# Lutetium-doped crystals: substitution energy, distance to the site's neighbours and change in volume per atom

We calculated the substitution energy, distance to the site's neighbours and change in volume per atom of 8 lutetium-doped crystals with r2SCAN+D3(BJ), using the unnamed code. The values are collected below.

| crystal | crystal structure | defect | substitution energy (eV) | mean distance to neighbours (Å) | change in volume (%) |
|---|---|---|---|---|---|
| ZrSO | P4/nmm | Lu-doped, cell of 24 atoms | 0.72 | 2.252 | 1.147 |
| Hf2SeS3 | P3m1 | Lu-doped, cell of 24 atoms | 0.44 | 2.629 | -0.427 |
| La2O3 | Ia-3 | Lu-doped, cell of 40 atoms | -0.12 | 2.279 | -1.679 |
| WSe2 | P6_3/mmc | Lu-doped, cell of 24 atoms | -0.19 | 2.667 | 3.548 |
| Hf2TeSeS2 | P3m1 | Lu-doped, cell of 24 atoms | -0.29 | 2.697 | -0.258 |
| PtSe2 | CdI2 type | Lu-doped, cell of 27 atoms | -2.53 | 2.731 | 6.394 |
| SnS2 | P6_3mc | Lu-doped, cell of 24 atoms | -2.60 | 2.640 | -1.222 |
| SnO | P4/nmm | Lu-doped, cell of 32 atoms | -3.26 | 2.160 | -2.715 |

Sorting by change in volume per atom roughly sorts by distance to the site's neighbours too: a larger change in volume per atom mostly goes with a larger distance to the site's neighbours. Lu-doped ZrSO and Lu-doped SnS2 break the pattern. Lu-doped ZrSO has the larger change in volume per atom, 1.147 % to -1.222 %, but its distance to the site's neighbours is smaller, 2.252 Å to 2.640 Å. The mean distance to the site's neighbours is 2.230 Å for the 3 crystals that contain oxygen and 2.673 Å for all others.

Energies of the neutral defects here are computed for atoms taken from or given to the pure elements.